Using CP2K with LDA, the transverse speed of sound, volume per atom, Poisson's ratio and Young's modulus were calculated for 11 crystals that contain indium. The table below shows what came out.

```
crystal,transverse speed of sound (km/s),volume per atom (Å³),Poisson's ratio,Young's modulus (GPa)
InBN2 (P-4m2),4.312,9.774,0.28,309.4
AlGaIn2Sb3As (Amm2),2.261,29.223,0.28,71.1
Ga5In3Sb8 (I-4m2),2.142,30.029,0.28,67.6
AlInAs2 (P-4m2),2.655,24.785,0.28,88.1
Al2In2SbAsP2 (Pmm2),2.766,24.851,0.28,88.7
AlIn2AsP2 (P3m1),2.809,24.029,0.29,92.0
GaIn3As4 (P-43m),2.309,26.234,0.29,77.8
InTlS2 (P6_3/mmc),1.981,22.770,0.30,71.3
GaInBi2 (P-4m2),1.597,33.524,0.31,49.7
InCuSeS (Cc),2.197,21.890,0.34,71.1
InNi (CsCl type),2.146,14.528,0.37,124.8
```

Of all the crystals in the table, GaInBi2 has the largest volume per atom, at 33.524 Å³, and InBN2 has the smallest volume per atom, at 9.774 Å³. In this table, a larger volume per atom mostly comes with a lower Young's modulus. We should read this as a tendency, since not every pair of crystals follows it. We can see an exception when we compare Al2In2SbAsP2 with InCuSeS. Al2In2SbAsP2 has the larger volume per atom (24.851 Å³ against 21.890 Å³), and yet its Young's modulus of 88.7 GPa is higher than the 71.1 GPa of InCuSeS. The 4 crystals that contain gallium have a mean volume per atom of 29.753 Å³, while the rest have a mean of 20.375 Å³.